# Calculated minimum direct gap, effective electron mass and effective hole mass of crystals of three elements

The table below lists the minimum direct gap, effective electron mass and effective hole mass of 16 crystals of three elements, calculated with r2SCAN in the unnamed plane-wave code. The crystal structures were relaxed beforehand with PBEsol.

```
crystal,structure,minimum direct gap (eV),electron mass (mₑ),hole mass (mₑ)
ZnPb6Te7,R-3m,0.82,0.1,0.135
Zn5Te3S2,R3m,0.81,0.2,0.280
Cu4PbP10,R3m,1.06,0.2,0.391
MgPb6Se7,R-3m,0.61,0.2,0.135
Mg5Se2S3,R3m,3.45,0.3,0.795
ZrHf2N4,R3m,1.31,0.3,0.635
Si2SnC3,Imm2,1.49,0.3,0.571
Mg3CdO4,Pm,2.30,0.3,1.379
Sc3GaN4,C2/m,1.71,0.4,0.489
Sb4SeS5,P2_1/m,1.39,0.5,1.044
SnSiO4,P2,2.84,0.5,5.633
WTeO6,R-3,2.79,0.6,4.492
Zr4HfO10,R-3m,4.30,0.9,0.715
YNbO4,P2_1,3.34,1.6,1.768
LaNbO4,Pmc2_1,3.38,1.9,1.311
Zr4GeO10,R-3m,2.89,3.9,1.428
```

- At 4.30 eV, Zr4HfO10 has the largest minimum direct gap in the table, and MgPb6Se7, at 0.61 eV, has the smallest.
- A larger minimum direct gap tends to go with a larger effective electron mass, although the relation is not strict.
- The tendency does not hold for Mg5Se2S3 and WTeO6: Mg5Se2S3 has the larger minimum direct gap of the two, 3.45 eV against 2.79 eV, but its effective electron mass, 0.3 mₑ, is smaller than that of WTeO6, 0.6 mₑ.
- A further exception is Mg3CdO4, whose minimum direct gap of 2.30 eV is larger than the 1.39 eV of Sb4SeS5, yet whose effective electron mass of 0.3 mₑ is smaller than that of Sb4SeS5 (0.5 mₑ).
- For the 7 crystals that contain oxygen, the mean minimum direct gap comes to 3.12 eV, whereas the other crystals average 1.41 eV.
- SnSiO4 and Zr4GeO10 have nearly the same minimum direct gap (2.84 eV and 2.89 eV), but their effective electron mass differs clearly: 0.5 mₑ against 3.9 mₑ.